**Computed lattice parameter a and formation energy of crystals of space group R3m that contain carbon**

The table lists the lattice parameter a and formation energy of 19 crystals of space group R3m that contain carbon, calculated at the rev-vdW-DF2 level with VASP.

| crystal | a (Å) | formation energy (eV/atom) |
|---|---|---|
| Nb2Si3GeC4 | 3.11 | 0.04 |
| GaMo2C | 3.02 | -0.16 |
| Pt2Si3Sn2C3 | 3.23 | 0.10 |
| ZrSi4Ge2C3 | 3.07 | 0.04 |
| SiPb6C3 | 3.43 | 0.70 |
| GePb6C7 | 3.13 | 1.21 |
| Si3Ge2SnC2 | 3.17 | 0.18 |
| Si6Ge2PbC5 | 3.24 | 0.38 |
| Si3GePb2C4 | 3.22 | 0.46 |
| GeSn6C7 | 3.15 | 1.00 |
| Al4GeC2 | 3.22 | 0.08 |
| Si4Ge2PbC3 | 3.15 | 0.13 |
| Si3GeSn2C4 | 3.19 | 0.24 |
| Si5Ge3Sn2C4 | 3.21 | 0.36 |
| TaSi4Ge2C3 | 3.04 | 0.10 |
| GePb3C6 | 3.05 | 1.14 |
| Si3Sn2C5 | 3.09 | 0.66 |
| GeSiC2 | 3.17 | 0.28 |
| Hf2Si3GeC4 | 3.18 | -0.07 |

The present results reveal no clear association between formation energy and lattice parameter a. The largest lattice parameter a in the table, 3.43 Å, belongs to SiPb6C3, and the smallest, 3.02 Å, to GaMo2C.

It should be borne in mind that such calculations do not indicate whether every crystal listed can be made. Some are known only on paper.